We calculated the density and effective hole mass of 20 crystals of 5 elements. The method was r2SCAN, and the program was VASP.

| crystal | structure | density (g/cm³) | hole mass (mₑ) |
|---|---|---|---|
| Rb2KAsClF5 | I4mm | 2.687 | 3.0 |
| BaWMoPbO8 | I-4 | 6.545 | 2.9 |
| NbAlSiGeO8 | I-4m2 | 4.758 | 2.3 |
| YScAlInN4 | Pm | 5.590 | 2.3 |
| ScZn2Al2InO8 | C2/m | 5.146 | 1.5 |
| Ba2SrZr2SnO9 | Cmmm | 6.200 | 1.2 |
| MgZn2GaInO6 | Pm | 5.531 | 1.0 |
| CaCu2GeSe2S2 | C2 | 4.342 | 0.9 |
| NaLiTaNbSe6 | Cm | 3.753 | 0.8 |
| BaZrTiSnO6 | P4mm | 5.816 | 0.7 |
| Cd2Pb2TeSe2S | Pm | 7.242 | 0.6 |
| AlGaCu2Se2S2 | C2 | 4.621 | 0.5 |
| MgCu2GeSe2S2 | C2 | 4.444 | 0.4 |
| Zn3CdTeSeS2 | Cm | 5.026 | 0.3 |
| Al5InSbAs3P2 | P1 | 3.818 | 0.3 |
| Mg2ZnCdHg2Te6 | Pmm2 | 5.726 | 0.2 |
| ZnCd4HgTe3Se3 | Cm | 5.962 | 0.2 |
| Ga6Cu2As3PTe4 | Fmm2 | 5.532 | 0.1 |
| Ga2In2SbAsP2 | Pm | 5.088 | 0.1 |
| AlGa3InSb4As | Cm | 5.276 | 0.1 |

No clear trend links the density to the effective hole mass here. The density of Cd2Pb2TeSe2S is the highest in this set, at 7.242 g/cm³. At the other end, Rb2KAsClF5 has a density of 2.687 g/cm³. Compare YScAlInN4 and Ga6Cu2As3PTe4. Their densities are 5.590 g/cm³ and 5.532 g/cm³, nearly equal. Their effective hole masses are 2.3 mₑ and 0.1 mₑ, clearly different.